The volume per atom and density listed here for 10 crystals of space group P6/mmm are calculated values (revPBE, the unnamed code). Mean atomic masses come from the chemical formulas, not from the calculations.

| crystal | mean atomic mass (u) | volume per atom (Å³) | density (g/cm³) |
|---|---|---|---|
| Ta | 181 | 18.9 | 15.90 |
| Pd | 106 | 16.0 | 11.03 |
| Pb | 207 | 33.2 | 10.37 |
| Tl | 204 | 33.4 | 10.17 |
| Lu | 175 | 30.1 | 9.65 |
| Zn | 65 | 16.1 | 6.73 |
| ZrB2 | 38 | 10.4 | 6.01 |
| P | 31 | 14.5 | 3.54 |
| Si | 28 | 14.9 | 3.12 |
| Sc | 45 | 25.3 | 2.95 |

Tl has the largest volume per atom in the table (33.4 Å³), and ZrB2 has the smallest volume per atom (10.4 Å³). A larger volume per atom generally goes with a higher mean atomic mass here, though not in every case. The tendency fails for Si compared with ZrB2. Its volume per atom is larger (14.9 Å³ against 10.4 Å³), but its mean atomic mass is lower (28 u against 38 u). The same deviation occurs for Sc and Pd. With 25.3 Å³ against 16.0 Å³, Sc has the larger volume per atom, yet its mean atomic mass of 45 u is lower than the 106 u of Pd.